**Point defects in crystals that contain molybdenum: distance to the site's neighbours and density of states near the Fermi level**

For this report, the distance to the site's neighbours and density of states near the Fermi level of 19 point defects in crystals that contain molybdenum were calculated with r2SCAN using the unnamed code, and the results are collected in the following table.

| crystal | crystal structure | defect | mean distance to neighbours (Å) | DOS within 0.4 eV of the Fermi level (states/eV per atom) |
|---|---|---|---|---|
| PtMo3 | Pm-3n | Nb-doped, cell of 32 atoms | 2.9214 | 1.0 |
| TiMoSi | Ima2 | Ge-doped, cell of 24 atoms | 2.5814 | 0.7 |
| Al2Mo | Cmmm | Ga-doped, cell of 54 atoms | 2.7607 | 0.6 |
| Mo5Ge3 | I4/mcm | 16.7% In | 2.7471 | 0.6 |
| Mo6C5 | C2/m | B-doped, cell of 33 atoms | 2.2005 | 0.6 |
| W2MoN3 | R32 | 12.5% Ta | 2.1833 | 0.5 |
| TaMoN2 | P-6 | 16.7% Nb | 2.1670 | 0.5 |
| TiMo2SiC4 | P3m1 | 8.33% Ta | 2.0539 | 0.5 |
| TiMo7N8 | P3m1 | C-doped, cell of 32 atoms | 2.1501 | 0.4 |
| MoP | WC type | Pb-doped, cell of 36 atoms | 2.6601 | 0.4 |
| WMoN2 | P3m1 | 6.25% O | 2.2249 | 0.4 |
| Mo5B6 | Cmmm | 10% V | 2.3154 | 0.4 |
| BaMoO3 | cubic perovskite | 25% K | 2.8478 | 0.4 |
| TaMo3Se8 | – | Bi-doped, sheet, cell of 36 atoms | 2.8038 | 0.3 |
| NiMoP2 | P6_3/mmc | Nb-doped, cell of 32 atoms | 2.5695 | 0.3 |
| TaWMoS6 | – | Se-doped, sheet, cell of 45 atoms | 2.5720 | 0.3 |
| W3MoSi4Ge4 | I4mm | 25% In | 2.7768 | 0.2 |
| Sr2AlMoO6 | Fm-3m | Nb-doped, cell of 40 atoms | 1.9820 | 0.2 |
| W2MoSi6 | C2/m | As-doped, cell of 45 atoms | 2.6477 | 0.1 |

Comparing the distance to the site's neighbours with the density of states near the Fermi level, no clear relation between the two can be seen for these crystals. Taking only the 4 crystals that contain nitrogen, the mean distance to the site's neighbours is 2.1813 Å, while for the remaining crystals it is 2.5627 Å. The two ends of the range of distance to the site's neighbours are Nb-doped PtMo3, with the largest distance to the site's neighbours of 2.9214 Å, and Nb-doped Sr2AlMoO6, with the smallest distance to the site's neighbours of 1.9820 Å. With a distance to the site's neighbours of 2.5814 Å, Ge-doped TiMoSi is very close to Se-doped TaWMoS6 at 2.5720 Å, yet the density of states near the Fermi level of Ge-doped TiMoSi is 0.7 states/eV per atom compared with 0.3 states/eV per atom for Se-doped TaWMoS6.